# Reading a table of defect formation energy, outward shift of the neighbours and gap between filled and empty levels for point defects in crystals that contain silicon

We calculated the defect formation energy, outward shift of the neighbours and gap between filled and empty levels of 12 point defects in crystals that contain silicon with PBEsol, running the calculations in VASP. The table gathers the results.

| crystal | crystal structure | defect | defect formation energy (eV) | mean outward shift of neighbours (Å) | gap between filled and empty levels (eV) |
|---|---|---|---|---|---|
| MgZnSi2O6 | R3 | O vacancy (next to 2 Si and 1 Zn), cell of 39 atoms | 5.5 | -0.20 | 3.345 |
| YScSi2O7 | C2 | O vacancy (site 1 of 4), cell of 32 atoms | 6.0 | -0.11 | 2.806 |
| YTaSi2O8 | I-4 | O vacancy (site 1 of 2), cell of 23 atoms | 5.6 | -0.15 | 1.341 |
| Na2Si2Se5 | Cmcm | Si vacancy (site 1 of 2), cell of 35 atoms | 2.9 | -0.07 | 1.162 |
| SiB3 | Imma | Si vacancy (site 2 of 2), cell of 31 atoms | 3.2 | 0.20 | 0.389 |
| SrCaSi | Pnma | Ca-on-Sr antisite, cell of 24 atoms | 0.0 | -0.02 | 0.378 |
| Si3N4 | P31c | Si-on-N antisite (site 2 of 4), cell of 28 atoms | 10.8 | 0.37 | 0.000 |
| Mg2SiSnO6 | R3 | Mg-on-Sn antisite, cell of 40 atoms | 1.9 | 0.01 | 0.000 |
| Si4GeSnN8 | Pm | N vacancy (site 7 of 8), cell of 27 atoms | 1.7 | 0.03 | 0.000 |
| Ti4Pt4SiGe3 | Amm2 | Ti vacancy (site 2 of 3), cell of 23 atoms | 4.4 | -0.01 | 0.000 |
| CaMgSi | Pnma | Mg-on-Ca antisite, cell of 24 atoms | 1.1 | -0.03 | 0.000 |
| RuSi | P2_13 | Ru-on-Si antisite, cell of 32 atoms | 4.5 | -0.01 | 0.000 |

As a rough rule, crystals with a larger gap between filled and empty levels tend to have a smaller outward shift of the neighbours. The Si vacancy in SiB3 and the Mg-on-Ca antisite in CaMgSi run against this tendency. The Si vacancy in SiB3 has the larger gap between filled and empty levels of the two (0.389 eV and 0.000 eV), while its outward shift of the neighbours is larger (0.20 Å and -0.03 Å). A mean outward shift of the neighbours of -0.11 Å for the 4 crystals that contain oxygen stands against 0.06 Å for all the others. The defect energies are for neutral defects, with atoms exchanged with the pure elements.